Calculated ionisation energy, band gap and electron affinity: films that contain germanium

Each row is one of 8 films that contain germanium, with its ionisation energy, band gap and electron affinity as calculated with PBE in the unnamed plane-wave code.

```
crystal,crystal structure,film,ionisation energy (eV),band gap (eV),electron affinity (eV)
GeO2(110),rutile,15.9 Å,7.78,1.2,6.6
Si3Ge(100),C2,"10.1 Å, H-capped",4.24,0.3,3.9
SiGe5(010),Imm2,"18.1 Å, H-capped",4.34,0.5,3.9
GeSn(110),zinc blende,"4.4 Å, H-capped",4.94,1.4,3.5
SiGe(11-20),P3m1,"7.9 Å, H-capped",4.60,1.2,3.4
SiGe3(11-20),R3m,"6.0 Å, H-capped",4.67,1.3,3.3
Si5Ge(11-20),P3m1,"3.9 Å, H-capped",5.10,2.1,3.0
Mg4SiGe(101),P4/mmm,14.5 Å,3.29,0.4,2.9
```

Of all the crystals here, Si5Ge(11-20) gives the largest band gap, 2.1 eV, and Si3Ge(100) the smallest band gap, 0.3 eV. Most of the time, the crystal with the higher ionisation energy is also the one with the larger band gap. Take GeO2(110) and GeSn(110), though. The ionisation energy of GeO2(110) is higher, 7.78 eV to 4.94 eV, but its band gap, at 1.2 eV, is smaller than the 1.4 eV of GeSn(110).